### Volume per atom and elastic constant C44 of crystals that contain indium

Calculations with PET-OMat-S in UPET 0.3.1 were carried out for 15 crystals that contain indium. The table lists the resulting volume per atom and elastic constant C44.

| crystal | volume per atom (Å³) | C44 (GPa) |
|---|---|---|
| InCo6BiN2 (P4/mmm) | 11.938 | 60 |
| Sc3In2N5 (I4/mmm) | 12.148 | 128 |
| Mn3In2Co3 (P-4m2) | 14.298 | 75 |
| InBiN2 (R-3m) | 15.004 | 57 |
| ScTaInC (P-6m2) | 16.924 | 62 |
| InAuPd2 (P4_2/mmc) | 17.252 | 60 |
| Ga2InSbN2 (I-4m2) | 18.447 | 21 |
| In2Au9Sn (P-3m1) | 19.231 | 1 |
| InAu2PdSn (P3m1) | 21.646 | 14 |
| Ga2InSbP2 (I-4m2) | 25.653 | 43 |
| Al2In2SbAs3 (R3m) | 27.957 | 23 |
| AlIn4Sb2P3 (R3m) | 28.979 | 22 |
| In4SbAsP2 (R3m) | 29.629 | 23 |
| In3SbAs2 (P3m1) | 31.945 | 18 |
| AlGaIn2Sb4 (P3m1) | 33.312 | 18 |

Of all entries, Sc3In2N5 had the highest elastic constant C44 (128 GPa) and In2Au9Sn the lowest (1 GPa). As a rule, where the volume per atom was larger, the elastic constant C44 was lower.

In4SbAsP2 and In2Au9Sn went against this trend. In4SbAsP2 had the larger volume per atom of the two (29.629 Å³ against 19.231 Å³), yet its elastic constant C44 was higher: 23 GPa against 1 GPa. The mean elastic constant C44 was 66 GPa among the 4 crystals that contain nitrogen and 33 GPa among the rest. Similar volume per atom did not mean similar elastic constant C44 here: InCo6BiN2 and Sc3In2N5 had 11.938 Å³ and 12.148 Å³, but 60 GPa and 128 GPa. No conclusion was drawn on whether all listed crystals could be made, since calculations of this kind did not address that, and some were hypothetical.